This section reports calculated values of the electron affinity, ionisation energy and band gap for 8 films with (001) faces. All calculations were carried out in GPAW at the PBE0@PBE level. The crystal structures had been relaxed with r2SCAN beforehand.

```
crystal     crystal structure             film  electron affinity (eV)  ionisation energy (eV)  band gap (eV)
KSbS2(001)               C2/c           11.7 Å                     2.7                     5.5           2.83
Ge(001)               diamond  8.5 Å, H-capped                     2.7                     5.4           2.71
HfO2(001)                Pbca           10.1 Å                     2.6                     8.8           6.20
LiH(001)            rock salt           10.1 Å                     1.2                     5.1           3.90
TaNO(001)                C2/m            6.4 Å                     3.2                     7.2           3.99
Li4HN(001)             I4_1/a            7.4 Å                     1.0                     3.6           2.54
BaCl2(001)               Pnma            9.4 Å                     1.0                     8.2           7.26
NaCl(001)           rock salt           14.0 Å                     1.0                     8.1           7.16
```

The largest band gap in the table belongs to BaCl2(001) (7.26 eV), whereas the smallest band gap is found for Li4HN(001) (2.54 eV). The ionisation energy and the band gap show a broad tendency to go together. Crystals with a higher ionisation energy mostly also have a larger band gap. Against this tendency, KSbS2(001) has a higher ionisation energy than LiH(001) (5.5 eV and 5.1 eV) but a smaller band gap (2.83 eV and 3.90 eV).